Calculated maximum atomic spin moment and band gap for single layers

The table lists maximum atomic spin moment and band gap for 10 single layers, all calculated with HSE06 in VASP. The structures used here came from an earlier relaxation with PBE.

| crystal | max. spin moment of an atom (μB) | band gap (eV) |
|---|---|---|
| NiF2 | 1.79 | 6.114 |
| MnBr2 | 4.57 | 4.230 |
| NiCl2 | 1.64 | 4.182 |
| NiBr2 | 1.59 | 3.389 |
| CrBr3 | 3.12 | 3.039 |
| NiI2 | 1.50 | 2.438 |
| MnSb2Te2Se2 | 4.43 | 1.047 |
| ZrTaMoSe6 | 2.08 | 0.000 |
| Fe2AsI | 3.21 | 0.000 |
| CoMoSe2S2 | 1.76 | 0.000 |

Sorting by maximum atomic spin moment gave no clear order in band gap.